This table holds calculated density, density of states near the Fermi level, formation energy and volume per atom for 8 crystals of space group P4mm, obtained with PBE in VASP.

```
crystal     density (g/cm³)  DOS within 0.2 eV of the Fermi level (states/eV per atom)  formation energy (eV/atom)  volume per atom (Å³)
TaInAg2O5               7.3                                                      0.056                     -1.3021                15.005
Cu2PbAsP                6.8                                                      0.367                      0.0708                21.385
ZrHfNi6B                9.4                                                      0.461                     -0.4690                12.397
BaZrAl4Au4              9.0                                                      0.511                     -0.5299                20.734
BaTaAl4Au4             10.0                                                      0.522                     -0.2668                20.237
TiTaCoRu               11.0                                                      0.689                     -0.4003                14.653
Ca4AlBi                 3.3                                                      0.727                     -0.4022                33.318
MnNi3Pt4               15.3                                                      1.420                     -0.1445                13.731
```

Crystals with a larger volume per atom mostly had a lower density. TiTaCoRu and ZrHfNi6B went against this. TiTaCoRu had the larger volume per atom, 14.653 Å³ against 12.397 Å³, but its density, 11.0 g/cm³, was higher than the 9.4 g/cm³ of ZrHfNi6B. The higher density of TiTaCoRu came from its heavier atoms: the mean atomic mass was 97 u, compared with 70 u for ZrHfNi6B. This outweighed its larger volume per atom. The volume per atom ranged from 12.397 Å³ for ZrHfNi6B to 33.318 Å³ for Ca4AlBi.